The following table summarises the estimated Vickers hardness, longitudinal speed of sound, formation energy and transverse speed of sound obtained so far for 13 crystals of space group I-4m2. Every value comes from a calculation with MACE-MPA-0, run in MACE.

| crystal | estimated Vickers hardness (GPa) | longitudinal speed of sound (km/s) | formation energy (eV/atom) | transverse speed of sound (km/s) |
|---|---|---|---|---|
| GaB2PN2 | 13.7 | 8.164 | −0.33 | 4.57 |
| Al4GaAs3P2 | 5.8 | 6.293 | −0.50 | 3.33 |
| B8Sb4AsP3 | 7.4 | 6.237 | 0.15 | 3.11 |
| Al3SbAs2 | 4.5 | 5.255 | −0.35 | 2.76 |
| AlIn2AsP2 | 4.6 | 5.111 | −0.34 | 2.66 |
| Ga3As2P | 5.8 | 5.075 | −0.37 | 2.84 |
| GaIn2AsP2 | 4.3 | 4.639 | −0.27 | 2.45 |
| In3AsP2 | 3.9 | 4.524 | −0.24 | 2.33 |
| AlGa2SbAs2 | 4.4 | 4.523 | −0.31 | 2.47 |
| In3As2P | 3.5 | 4.182 | −0.24 | 2.13 |
| AlIn2Sb2P | 3.4 | 4.114 | −0.15 | 2.16 |
| Ga2InSbAs2 | 3.8 | 4.016 | −0.23 | 2.18 |
| In5SbAs4 | 2.9 | 3.735 | −0.21 | 1.90 |

Of all the entries, GaB2PN2 shows the highest transverse speed of sound, namely 4.57 km/s, and In5SbAs4 the lowest, namely 1.90 km/s. There is a general tendency for the estimated Vickers hardness to be higher where the transverse speed of sound is higher, even if not every crystal follows it. Against this trend, Al4GaAs3P2 combines a higher transverse speed of sound than B8Sb4AsP3 (3.33 km/s versus 3.11 km/s) with an estimated Vickers hardness that is lower (5.8 GPa versus 7.4 GPa).